Band gaps of crystals that contain yttrium

Table of band gaps, calculated with revPBE in SIESTA, covering 12 crystals that contain yttrium. Geometries: taken from a prior relaxation with PBE. Unlike the other columns, the mean atomic mass follows from the formula alone.

| crystal | structure | band gap (eV) | mean atomic mass (u) |
|---|---|---|---|
| Y2GaBBi4 | P3m1 | 0.00 | 137 |
| Y2Sc4AlN7 | Imm2 | 0.23 | 34 |
| YNbZnPd | Pm | 0.00 | 88 |
| YCoO3 | R3c | 0.26 | 39 |
| YVO4 | I4_1/a | 2.73 | 34 |
| Y5Si3Ge | P6_3/mcm | 0.00 | 67 |
| YAlO3 | P6_3/mmc | 3.63 | 33 |
| LaYTa2O8 | C2 | 4.08 | 60 |
| YNbZnPt | Pm | 0.00 | 111 |
| YNbO4 | P2_1/c | 2.10 | 41 |
| YNbZnCo | Amm2 | 0.00 | 77 |
| YFeO3 | R3c | 1.30 | 39 |

- There is a general tendency here for a higher mean atomic mass to go with a smaller band gap.
- Compare LaYTa2O8 with Y2Sc4AlN7: LaYTa2O8 has the higher mean atomic mass (60 u against 34 u) but the larger band gap (4.08 eV against 0.23 eV).
- Taking only the 6 crystals that contain oxygen gives a mean band gap of 2.35 eV. All other entries give 0.04 eV.